For each of 11 films with (10-11) faces, the surface energy and minimum direct gap were calculated with PBEsol using the unnamed code and are given in the table below.

| crystal | crystal structure | film | surface energy (J/m²) | minimum direct gap (eV) |
|---|---|---|---|---|
| Sc2O3(10-11) | P-3m1 | 10.3 Å | 2.03 | 0.8 |
| MgGeO3(10-11) | R-3 | 12.3 Å | 1.70 | 2.5 |
| GaInO3(10-11) | R-3 | 8.6 Å | 1.65 | 1.2 |
| In2O3(10-11) | R-3c | 9.1 Å | 1.54 | 1.0 |
| ZrGe2O6(10-11) | P-31m | 12.4 Å | 1.14 | 3.3 |
| CdTiO3(10-11) | R-3 | 13.0 Å | 1.08 | 2.9 |
| MgZn2N2(10-11) | P-3m1 | 10.2 Å | 1.07 | 0.3 |
| ZnGeO3(10-11) | R-3 | 4.1 Å | 0.78 | 2.4 |
| GeBi2Te2Se2(10-11) | R-3m | 3.6 Å | 0.39 | 0.3 |
| Ag6TeO6(10-11) | R-3 | 10.0 Å | 0.38 | 0.4 |
| TiO2(10-11) | P6_222 | 7.8 Å | 0.28 | 3.6 |

For these crystals, the minimum direct gap is not a useful indicator of the surface energy.